## Elastic constant C13, elastic constant C11 and mean nearest-neighbour distance of crystals that contain hafnium

Listed here are 7 crystals that contain hafnium together with their elastic constant C13, elastic constant C11 and mean nearest-neighbour distance, each value having been calculated at the PBEsol level in VASP 6.6.1.

```
crystal,structure,C13 (GPa),C11 (GPa),mean nearest-neighbour distance (Å)
CaHf2PbO6,P4/mmm,82.51,372,2.208
Mg2HfSnO6,R3,104.26,302,2.036
Zr2Hf3N5,I4/mmm,115.26,484,2.238
HfTaNbC3,I4mm,116.42,576,2.227
Zr2Hf2CN3,P-3m1,119.26,508,2.267
HfNbN2,P-6m2,164.43,566,2.209
HfV5N6,P-6m2,174.72,597,2.057
```

In these data the mean nearest-neighbour distance shows no consistent dependence on the elastic constant C11. Among the crystals in the table, Zr2Hf2CN3 has the largest mean nearest-neighbour distance, at 2.267 Å, while Mg2HfSnO6 has the smallest, at 2.036 Å.